### Computed density of states near the Fermi level, work function and surface energy for films that contain vanadium

The following table gives density of states near the Fermi level, work function and surface energy for 11 films that contain vanadium. The values were obtained from PBE calculations performed with CP2K 2026.2.

```
crystal            crystal structure    film  DOS within 0.2 eV of the Fermi level (states/eV per atom)  work function (eV)  surface energy (J/m²)
V2C(010)                        Pbcn  11.5 Å                                                      0.821               3.550                    3.4
Zr3Ti2VC6(010)                  C2/m   9.6 Å                                                      0.336               3.173                    3.1
V2AlC(10-10)                P6_3/mmc  12.6 Å                                                      0.746               3.702                    3.1
Nb4V2C3(110)                    C2/m   6.0 Å                                                      0.915               3.177                    3.0
Nb3VN4(11-20)                  P-6m2   5.8 Å                                                      0.704               3.908                    2.7
VWN2(100)                       Imm2   8.5 Å                                                      0.432               4.486                    2.6
Zr3VRu3Si2(10-10)              P-62m  22.9 Å                                                      0.751               3.485                    2.6
VW3Si8(010)                     Immm   7.9 Å                                                      0.683               4.486                    2.4
NbVAsP(100)                     Imm2   8.3 Å                                                      0.992               4.565                    2.4
VWSi4(110)                      C2/m  11.9 Å                                                      0.512               5.053                    2.3
VAl(110)                      P4/mmm  11.3 Å                                                      0.712               4.368                    1.8
```

- The largest work function in the table belongs to VWSi4(110) (5.053 eV). The smallest belongs to Zr3Ti2VC6(010) (3.173 eV).
- Surface energy and work function broadly run against each other in this set, with a higher surface energy usually matched by a smaller work function.
- The tendency does not hold for NbVAsP(100) compared with VAl(110). Although the surface energy of NbVAsP(100) is higher, 2.4 J/m² as opposed to 1.8 J/m², its work function of 4.565 eV is larger than the 4.368 eV of VAl(110).
- For the 4 crystals that contain carbon, the work function averages 3.401 eV. The remaining crystals average 4.336 eV.